Calculated maximum zone-centre phonon frequency without LO shift, volume per atom and lattice thermal conductivity at 300 K for crystals of space group Cmc2_1 that contain nitrogen

For 6 crystals of space group Cmc2_1 that contain nitrogen, I give the maximum zone-centre phonon frequency without LO shift, volume per atom and lattice thermal conductivity at 300 K below. These are calculated values, obtained with PBEsol as implemented in the unnamed plane-wave code.

| crystal | max. phonon at Γ, no LO shift (cm⁻¹) | volume per atom (Å³) | lattice thermal conductivity at 300 K (W/(m K)) |
|---|---|---|---|
| Zn2PN3 | 972.0 | 10.39 | 29 |
| Mg2PN3 | 984.8 | 10.83 | 25 |
| VZn2N3 | 820.5 | 11.33 | 24 |
| Mg2AsN3 | 819.3 | 12.03 | 38 |
| TaZn2N3 | 829.0 | 12.43 | 22 |
| Mg2SbN3 | 723.3 | 13.54 | 36 |

On the whole, a larger volume per atom mostly comes with a lower maximum zone-centre phonon frequency without LO shift here. Mg2PN3 and Zn2PN3 do not fit the tendency. With 10.83 Å³ against 10.39 Å³, Mg2PN3 has the larger volume per atom, while its maximum zone-centre phonon frequency without LO shift of 984.8 cm⁻¹ is higher than the 972.0 cm⁻¹ of Zn2PN3. The series Mg2PN3 10.83 Å³, Mg2AsN3 12.03 Å³, Mg2SbN3 13.54 Å³ varies a single element down its group. The volume per atom rises throughout.